### Table of density and mean nearest-neighbour distance for crystals of space group P-3m1 that contain selenium

Calculations with PBEsol in CP2K 2026.2 provided the density and mean nearest-neighbour distance of the 19 crystals of space group P-3m1 that contain selenium in the table. The mean atomic mass is not a calculated result but follows directly from the chemical formula.

```
crystal	density (g/cm³)	mean atomic mass (u)	mean nearest-neighbour distance (Å)
Sr3SeO2	4.98	62.3	2.70
Al2GaInSe6	4.93	71.2	2.54
Ge3SeS2	4.90	60.2	2.72
AlAuSe2	7.95	95.5	2.67
SnPb2Se3	7.45	128.3	3.05
Bi2SbSe3	7.82	129.4	3.03
La2SeO2	6.30	77.8	2.55
SnPb2Te2Se	7.45	144.5	3.15
RbAu3Se2	8.25	139.1	2.66
CoNiSe2	7.82	68.9	2.44
ScGa2InSe6	5.23	77.3	2.58
Cd3SeO2	7.77	74.7	2.46
Ce2ZrSe6	6.04	93.9	2.85
Mg3SeO2	3.96	30.6	2.29
La2Se3	5.76	102.9	2.99
FeNiSe2	7.78	68.1	2.43
Ca3SeO2	3.75	38.5	2.53
Ba3SeO2	5.75	87.2	2.88
Pb3TeSe2	8.02	151.2	3.13
```

Crystals with a larger mean nearest-neighbour distance tend to have a higher mean atomic mass, although not without exception. An exception is Ge3SeS2: its mean nearest-neighbour distance is larger than that of La2SeO2 (2.72 Å against 2.55 Å), yet its mean atomic mass is lower (60.2 u against 77.8 u). Of the crystals in the table, SnPb2Te2Se has the largest mean nearest-neighbour distance (3.15 Å) and Mg3SeO2 the smallest mean nearest-neighbour distance (2.29 Å).

These results do not show that every listed crystal can be prepared. Some of the structures are hypothetical.